For 8 crystals that contain phosphorus, the band gaps were calculated with Quantum ESPRESSO at the revPBE level. The results are given in the table. Prior to these calculations, the structures were relaxed with PBEsol. Unlike the other quantities, the mean atomic mass follows from the composition alone and was not obtained from the calculations.

| crystal | band gap (eV) | mean atomic mass (u) |
|---|---|---|
| B6PN5 (R3) | 3.7 | 14 |
| BP (zinc blende) | 1.3 | 21 |
| Sn2P2O7 (P2_1/c) | 3.4 | 37 |
| AlGa3P4 (P-43m) | 1.7 | 45 |
| NbP (I4_1md) | 0.0 | 62 |
| Ga5SbAs2P2 (R3m) | 0.0 | 68 |
| AlGa5Sb3P3 (R3) | 0.0 | 69 |
| NbWAsP3 (Cm) | 0.0 | 74 |

A tendency is observed for the band gap to be smaller where the mean atomic mass is higher. Sn2P2O7 goes against this: its mean atomic mass is higher than that of BP (37 u against 21 u), yet its band gap is larger (3.4 eV against 1.3 eV).